Calculated densities of states near the Fermi level for 18 crystals of space group P4/mmm are tabulated here. Method: PBE, program: Elk 10.4.9. Geometries come from an earlier relaxation with PBEsol. Mean atomic mass comes from the formula alone, not from the calculations.

| crystal | DOS within 0.2 eV of the Fermi level (states/eV per atom) | mean atomic mass (u) |
|---|---|---|
| Ti2AgPt | 1.23 | 100 |
| CoRu7 | 1.12 | 96 |
| Sc2V2NiAg | 1.03 | 60 |
| Fe3Co2Ni | 1.03 | 57 |
| Sc2V2NiAu | 1.02 | 75 |
| NbIrRu2 | 0.91 | 122 |
| TiRu2W | 0.71 | 108 |
| Al5PtW2 | 0.53 | 87 |
| Al4CoIr | 0.38 | 60 |
| NiRuSi4 | 0.35 | 45 |
| LiInSe | 0.34 | 67 |
| Al2Cu | 0.29 | 39 |
| CdHgTeS | 0.28 | 118 |
| MgHgTeSe | 0.26 | 108 |
| NiIrSi4 | 0.18 | 61 |
| MgCdTeSe | 0.14 | 86 |
| ZrHfC2 | 0.14 | 73 |
| YScAs2 | 0.12 | 71 |

Ti2AgPt has the highest density of states near the Fermi level (1.23 states/eV per atom), YScAs2 the lowest (0.12 states/eV per atom). The mean atomic mass and the density of states near the Fermi level show no clear relation in this table.